Calculations with PET-OMat-S in UPET gave the density and elastic constant C33 of 13 crystals of space group P4mm that contain arsenic. These values are collected in the table.

\begin{tabular}{lrr}
\hline
crystal & density (g/cm³) & C33 (GPa) \\
\hline
NbCrW2AsP & 11.320 & 327 \\
ZrHfAs3Se & 8.139 & 209 \\
Zn2Ni2SbAs & 8.071 & 168 \\
Fe2Cu2AsP & 7.638 & 217 \\
Cr2Cu2AsP & 7.093 & 198 \\
BaPd2AsP & 6.899 & 70 \\
Cu2PbAsP & 6.894 & 91 \\
Y2AlCo2As & 5.918 & 101 \\
CsLu2AsC & 5.778 & 37 \\
Cu2GeAsP & 5.643 & 74 \\
Sr2GaAsN4 & 5.360 & 186 \\
Zn2SnAsP & 5.083 & 68 \\
Na2Al2SiAs & 2.565 & 56 \\
\hline
\end{tabular}

In most pairs of crystals, the one with the higher elastic constant C33 also has the higher density. Sr2GaAsN4 is an exception. Its elastic constant C33 is higher than that of BaPd2AsP, 186 GPa against 70 GPa. Yet its density is lower, 5.360 g/cm³ against 6.899 g/cm³. For NbCrW2AsP, the elastic constant C33 is 327 GPa. No other crystal here reaches that. At the other end stands CsLu2AsC, with 37 GPa.